For 7 films that contain tantalum, the density of states near the Fermi level and work function were calculated in GPAW at the r2SCAN level and are listed below. Structures used here had been relaxed beforehand with PBEsol.

```
crystal         crystal structure                     film  DOS within 0.2 eV of the Fermi level (states/eV per atom)  work function (eV)
ZrTa(111)                       –  10 Å, Ta at the surface                                                      1.668                4.60
Hf3Ti2Ta4(100)                  –   7 Å, Ta at the surface                                                      1.382                4.55
TaNbAsP(010)                 Imm2                    5.1 Å                                                      0.858                4.54
TaC(110)                        –   8 Å, Ta at the surface                                                      0.267                4.17
Ta2Si(101)                 I4/mcm                    9.7 Å                                                      0.752                3.98
TiTaNbC3(010)                Imm2                    8.8 Å                                                      0.223                3.60
TaNb2C3(010)                 Immm                    4.4 Å                                                      0.364                3.21
```

The highest density of states near the Fermi level in the table belongs to ZrTa(111) (1.668 states/eV per atom), the lowest to TiTaNbC3(010) (0.223 states/eV per atom). Density of states near the Fermi level and work function tend to rise together here, with some exceptions. One exception: Ta2Si(101) has the higher density of states near the Fermi level (0.752 states/eV per atom against 0.267 states/eV per atom for TaC(110)), yet its work function (3.98 eV) is smaller than that of TaC(110) (4.17 eV). Of the crystals in the table, 3 contain carbon. Their mean density of states near the Fermi level is 0.285 states/eV per atom, compared with 1.165 states/eV per atom for the remainder.